**Ionisation energy and band gap for a set of films with (010) faces**

This entry collects 9 films with (010) faces. For each one, the ionisation energy and band gap were calculated with PBE, and the runs were done in GPAW. Be aware that the structures were not relaxed with the same method. The relaxation was done earlier with PBEsol.

```
crystal          crystal structure                    film  ionisation energy (eV)  band gap (eV)
Y2Al4Ga3N9(010)                  –  14 Å, Y at the surface                   2.880            1.1
BaSnS2(010)                 P2_1/c                  12.0 Å                   3.714            1.8
Al6SbAsP4(010)                  Cm                  17.9 Å                   4.972            0.6
GaInAsP(010)                    Cm                  10.2 Å                   4.991            1.0
AlGa5P6(010)                    Cm                  11.5 Å                   5.425            1.1
Mg2Zn2Te3S(010)                 Cm                  10.6 Å                   5.495            2.1
GaCuSeS(010)                    Cc                   3.8 Å                   5.641            2.1
Al2GaInP4(010)                  Cm                   3.9 Å                   5.775            2.0
GaHO2(010)                    Pnma                   4.5 Å                   8.413            2.8
```

At 2.8 eV, GaHO2(010) tops the table in band gap, while Al6SbAsP4(010) sits at the bottom with 0.6 eV. The ionisation energy mostly follows the band gap. Crystals whose band gap is larger generally show a higher ionisation energy. Compare Y2Al4Ga3N9(010) with Al6SbAsP4(010). The band gap is 1.1 eV for Y2Al4Ga3N9(010) and 0.6 eV for Al6SbAsP4(010), so Y2Al4Ga3N9(010) has the larger band gap. Even so, its ionisation energy is lower: 2.880 eV against 4.972 eV. A mean band gap of 1.2 eV is found for the 4 crystals that contain phosphorus, against 2.0 eV for the remaining ones.